# Overview of the calculated mean nearest-neighbour distance and formation energy of crystals of space group Pmn2_1

The table lists the calculated mean nearest-neighbour distance and formation energy of 14 crystals of space group Pmn2_1. All values were obtained with SevenNet-0 in SevenNet 0.13.0.

| crystal | mean nearest-neighbour distance (Å) | formation energy (eV/atom) |
|---|---|---|
| HgSO4 | 1.621 | -1.05 |
| TiCoSiGe | 2.389 | -0.44 |
| YTaO4 | 1.961 | -3.16 |
| TiNiSi2 | 2.408 | -0.59 |
| ZnCd2TeSeS | 2.574 | -0.58 |
| ZrNiGe2 | 2.497 | -0.49 |
| NiPtSi2 | 2.384 | -0.60 |
| YTi2AuO6 | 1.955 | -2.60 |
| GaInSbAs | 2.602 | -0.19 |
| InCu2Sb | 2.625 | 0.05 |
| KLaC2O6 | 1.566 | -2.22 |
| CdHgS2 | 2.584 | -0.38 |
| MgZn3S4 | 2.372 | -0.95 |
| CsK3P2O6F2 | 1.926 | -2.43 |

Of the crystals listed, InCu2Sb has the largest mean nearest-neighbour distance (2.625 Å) and KLaC2O6 the smallest mean nearest-neighbour distance (1.566 Å). In general, a larger mean nearest-neighbour distance is accompanied by a higher formation energy. An exception to this trend is YTaO4: its mean nearest-neighbour distance is larger than that of HgSO4 (1.961 Å vs 1.621 Å), yet its formation energy is lower (-3.16 eV/atom vs -1.05 eV/atom). No conclusion about the synthesis of all of these crystals can be drawn from calculations of this type, and some of them have been described only on paper.